For 9 crystals of three elements I computed the shear modulus, Poisson's ratio and elastic constant C13 with PET-OMAD-S in UPET, and the results are collected in the table below.

| crystal | structure | shear modulus (GPa) | Poisson's ratio | C13 (GPa) |
|---|---|---|---|---|
| BaAlGe | P-6m2 | 34 | 0.20 | 20.3 |
| Sc3C2I | P-3m1 | 74 | 0.20 | 43.2 |
| LiNO3 | R-3c | 32 | 0.20 | 13.3 |
| ZrCo2Si2 | I4/mmm | 107 | 0.25 | 119.3 |
| Ti5AlSb2 | I4/mcm | 61 | 0.28 | 58.8 |
| Zn6HgTe7 | R3m | 20 | 0.31 | 28.7 |
| ZnCdSe2 | R3m | 21 | 0.33 | 36.8 |
| Cs3TaO8 | I-42m | 11 | 0.34 | 17.0 |
| Cd4P2Se | P-6m2 | 11 | 0.39 | 21.5 |

ZrCo2Si2 has the highest elastic constant C13 in the table at 119.3 GPa, while LiNO3 has the lowest at 13.3 GPa. There is a general tendency for the shear modulus to be higher where the elastic constant C13 is higher, with some exceptions. The trend breaks for Cd4P2Se relative to LiNO3, where a higher elastic constant C13 (21.5 GPa rather than 13.3 GPa) comes with a shear modulus that is lower, namely 11 GPa rather than 32 GPa. Likewise, the elastic constant C13 of Zn6HgTe7 is higher than that of BaAlGe (28.7 GPa compared with 20.3 GPa), although its shear modulus (20 GPa) is lower than the 34 GPa found for BaAlGe.